The table below lists the maximum atomic spin moment, density of states near the Fermi level and degree of spin polarisation near the Fermi level of 6 crystals of space group P-6m2, calculated with rVV10 in VASP 6.6.1. The calculations were performed on crystal structures that had first been relaxed with PBE+D3(BJ).

```
crystal    max. spin moment of an atom (μB)  DOS within 0.2 eV of the Fermi level (states/eV per atom)  degree of spin polarisation (%)
ScVTe2Se2                              1.00                                                       0.65                              3.3
ReTeSe                                 0.51                                                       0.86                             13.9
MoPF                                   0.47                                                       0.80                             37.6
MoAsF                                  0.55                                                       0.74                             39.9
MoSbF                                  1.76                                                       0.78                             45.1
LaVTe2Se2                              1.83                                                       0.54                             73.7
```

The maximum atomic spin moment ranges from 0.47 μB for MoPF to 1.83 μB for LaVTe2Se2. Crystals with a larger maximum atomic spin moment tend to have a lower density of states near the Fermi level, although the relation is not strict. ReTeSe departs from this tendency: its maximum atomic spin moment is larger than that of MoPF (0.51 μB against 0.47 μB), yet its density of states near the Fermi level is higher (0.86 states/eV per atom against 0.80 states/eV per atom).